Calculations with SCAN in VASP 6.6.1 provide the minimum direct gaps of the 11 crystals of space group R-3c gathered in the table below. All structures had first been relaxed with PBEsol, and the present calculations were carried out on these relaxed structures. The mean atomic mass in the table is not a result of the calculations but follows directly from the chemical formula.

```
crystal  minimum direct gap (eV)  mean atomic mass (u)
GaCl3                      2.268                  44.0
LiNbO3                     3.104                  29.6
CaGeO3                     3.362                  32.1
LuYO3                      3.665                  62.4
LiNO3                      3.850                  13.8
LaLuO3                     4.475                  72.4
LaGaO3                     4.522                  51.3
LaAlO3                     4.611                  42.8
ScBO3                      4.908                  20.8
CaCO3                      5.796                  20.0
YAlO3                      5.807                  32.8
```

Among these crystals the minimum direct gap is largest for YAlO3, at 5.807 eV, and smallest for GaCl3, at 2.268 eV. No clear connection between the mean atomic mass and the minimum direct gap can be made out in this table.